This table holds band gap, formation energy and mean nearest-neighbour distance for 8 crystals of space group R-3m that contain selenium, each obtained from r2SCAN calculations run in VASP 6.6.1.

```
crystal    band gap (eV)  formation energy (eV/atom)  mean nearest-neighbour distance (Å)
NaAsSe2             1.00                      −0.583                                 2.79
Pb5Te3Se2           0.85                      −0.572                                 3.18
Ge5Te3Se2           0.20                      −0.045                                 2.90
Bi4Se3              0.00                      −0.296                                 2.96
In4Se3              0.00                      −0.488                                 2.89
Sn5Se3S2            0.00                      −0.415                                 2.95
Sn5Te3Se2           0.00                      −0.315                                 3.10
RbTe2Se6            0.00                      −0.069                                 2.72
```

The mean nearest-neighbour distance is largest for Pb5Te3Se2 at 3.18 Å and smallest for RbTe2Se6 at 2.72 Å. In this set, formation energy shows no clear dependence on mean nearest-neighbour distance.

Ge5Te3Se2: mean nearest-neighbour distance 2.90 Å, formation energy −0.045 eV/atom. In4Se3: mean nearest-neighbour distance 2.89 Å, formation energy −0.488 eV/atom. Close in mean nearest-neighbour distance, far apart in formation energy. Mean nearest-neighbour distance down the group, one element varied: Ge5Te3Se2 2.90 Å, Sn5Te3Se2 3.10 Å, Pb5Te3Se2 3.18 Å. Each step is an increase.